**Calculated bulk modulus, density and mean nearest-neighbour distance for crystals that contain lithium**

In this experiment 12 crystals that contain lithium were calculated with MACE-MPA-0 in MACE, and their bulk modulus, density and mean nearest-neighbour distance are set out below.

```
crystal              bulk modulus (GPa)  density (g/cm³)  mean nearest-neighbour distance (Å)
Li4ZnP2 (R-3m)                    35.81             2.03                                 2.42
Li4SiO4 (Cmcm)                    88.43             2.33                                 1.80
Li12IBr2Cl9 (C2/m)                30.57             2.54                                 2.59
Li4Sc2BiSbS8 (P-1)                47.59             3.71                                 2.64
Li8IrO6 (P6_3cm)                  65.36             3.79                                 1.95
LiTi2Se4 (spinel)                 43.63             4.48                                 2.51
Li12Bi3Sb (Pm-3m)                 28.38             4.64                                 2.88
Li4Cu4As3P (Amm2)                 54.29             4.83                                 2.48
LiCuHgI4 (P222)                   13.64             4.96                                 2.70
Li2ZrWO6 (P4/m)                  128.18             5.23                                 2.05
LiIn2Cu3 (P6_3/mmc)               53.50             6.31                                 2.56
NaLiTa2O6 (Cmmm)                 144.21             6.77                                 2.09
```

On the whole, the mean nearest-neighbour distance is smaller where the bulk modulus is higher. A departure from this is found for LiIn2Cu3 and Li4ZnP2. Although the bulk modulus of LiIn2Cu3 is higher (53.50 GPa versus 35.81 GPa), its mean nearest-neighbour distance is larger (2.56 Å versus 2.42 Å). Dividing the table by whether the crystals contain oxygen gives a mean bulk modulus of 106.55 GPa for the 4 that do and 38.43 GPa for those that do not.

Calculations of this kind do not show whether all of these crystals can be made, and some of them exist only on paper.